The table lists elastic constant C44, elastic constant C11, longitudinal speed of sound and elastic constant C12 for 8 crystals that contain gold. All values were calculated with PBEsol in VASP 6.6.1.

| crystal | structure | C44 (GPa) | C11 (GPa) | longitudinal speed of sound (km/s) | C12 (GPa) |
|---|---|---|---|---|---|
| Ti3AuC | Pm-3m | 99 | 393 | 6.4 | 80.81 |
| ZrGaAu | half-Heusler | 66 | 181 | 4.5 | 105.83 |
| HfAlAu2 | Heusler | 43 | 175 | 3.7 | 152.37 |
| InAu2Pd | I-4m2 | 40 | 177 | 3.6 | 142.51 |
| AgAu3 | Cu3Au type | 44 | 185 | 3.4 | 149.49 |
| AgAuSn2 | P-3m1 | 30 | 101 | 3.3 | 78.22 |
| CuAuI2 | R3m | 9 | 56 | 2.8 | 36.67 |
| LiAuI2 | R3m | 5 | 42 | 2.3 | 28.12 |

Ti3AuC and LiAuI2 mark the two ends of the range in longitudinal speed of sound, with 6.4 km/s and 2.3 km/s. As a rule, the entries with a higher elastic constant C44 are also those with a higher longitudinal speed of sound. AgAu3 and HfAlAu2 go against this: AgAu3 has the higher elastic constant C44 of the two (44 GPa against 43 GPa), yet its longitudinal speed of sound is lower, 3.4 km/s against 3.7 km/s.